This table covers 13 crystals of space group R-3m that contain nitrogen. For each crystal it gives the lattice parameter a and band gap. The values come from calculations with optB88-vdW, run in CP2K.

| crystal | a (Å) | band gap (eV) |
|---|---|---|
| ZrWN2 | 3.176 | 0.000 |
| ZrMoN2 | 3.203 | 0.000 |
| ZrTiN2 | 3.138 | 0.000 |
| Sc6InN7 | 3.214 | 0.332 |
| ZrRuN2 | 3.323 | 0.403 |
| ZrIN | 3.756 | 0.724 |
| ScInN2 | 3.274 | 1.040 |
| YGaN2 | 3.323 | 1.601 |
| ZrNCl | 3.618 | 1.722 |
| CdCN2 | 3.581 | 2.274 |
| SrCN2 | 3.981 | 3.050 |
| CaCN2 | 3.688 | 3.518 |
| MgCN2 | 3.306 | 3.737 |

Where the lattice parameter a is larger, the band gap is usually larger too. ZrIN and MgCN2 form an exception. ZrIN has the larger lattice parameter a of the two, with 3.756 Å against 3.306 Å. Its band gap, however, is smaller, with 0.724 eV against 3.737 eV. Of the crystals in the table, 4 contain carbon. For these, the lattice parameter a averages 3.639 Å. For the rest, it averages 3.336 Å. Among these crystals, the lattice parameter a is largest for SrCN2 (3.981 Å). It is smallest for ZrTiN2 (3.138 Å).